### A computational survey of outward shift of the neighbours and maximum gap near the Fermi level in point defects in crystals that contain cadmium

For 17 point defects in crystals that contain cadmium, the outward shift of the neighbours and maximum gap near the Fermi level were determined by calculation. The method was PBE and the code was GPAW 26.7.0.

| crystal | crystal structure | defect | mean outward shift of neighbours (Å) | max. gap near the Fermi level (eV) |
|---|---|---|---|---|
| Zn2CdSe3 | P3m1 | Se vacancy (next to 3 Cd and 1 Zn), cell of 23 atoms | -0.275 | 1.217 |
| Ga2CdS4 | I-4 | Cd vacancy, cell of 34 atoms | -0.172 | 1.913 |
| CdSe | zinc blende | Se-on-Cd antisite, cell of 32 atoms | 0.051 | 0.489 |
| MgCd3Te4 | P3m1 | Cd-on-Mg antisite, cell of 32 atoms | 0.034 | 0.888 |
| CdBr2 | – | Cd vacancy, sheet, cell of 35 atoms | 0.124 | 3.211 |
| Mg3Cd3Te5Se | P3m1 | Cd vacancy (site 2 of 3), cell of 35 atoms | -0.249 | 1.096 |
| Zn3CdS4 | P3m1 | S vacancy (site 2 of 4), cell of 31 atoms | -0.100 | 1.451 |
| CsCdF3 | cubic perovskite | F vacancy, cell of 34 atoms | 0.035 | 2.842 |
| Cd2TeSe | P-4m2 | Te-on-Se antisite, cell of 32 atoms | 0.131 | 0.471 |
| Al2CdTe4 | I-4 | Al-on-Cd antisite, cell of 35 atoms | -0.139 | 1.520 |
| Li2ZnCdP2 | R3m | Zn vacancy, cell of 23 atoms | 0.092 | 1.004 |
| MgCdGe2As4 | I-4 | Cd vacancy, cell of 31 atoms | -0.295 | 0.268 |
| Cd4TeSe2S | Pm | Te-on-Se antisite (site 1 of 2), cell of 32 atoms | 0.128 | 0.274 |
| CdPb2SeS2 | P3m1 | Se-on-S antisite (next to 3 Cd and 3 Pb), cell of 24 atoms | 0.048 | 0.638 |
| In2CdSe4 | P-42m | In vacancy, cell of 27 atoms | -0.703 | 0.943 |
| Zn3CdSe2S2 | P3m1 | Zn vacancy (next to 4 Se), cell of 31 atoms | -0.091 | 1.224 |
| CdS | wurtzite | S vacancy, cell of 35 atoms | -0.260 | 1.487 |

The outward shift of the neighbours is largest for the Te-on-Se antisite in Cd2TeSe, at 0.131 Å, and smallest for the In vacancy in In2CdSe4, at -0.703 Å. No clear relationship between the outward shift of the neighbours and the maximum gap near the Fermi level emerges from this table.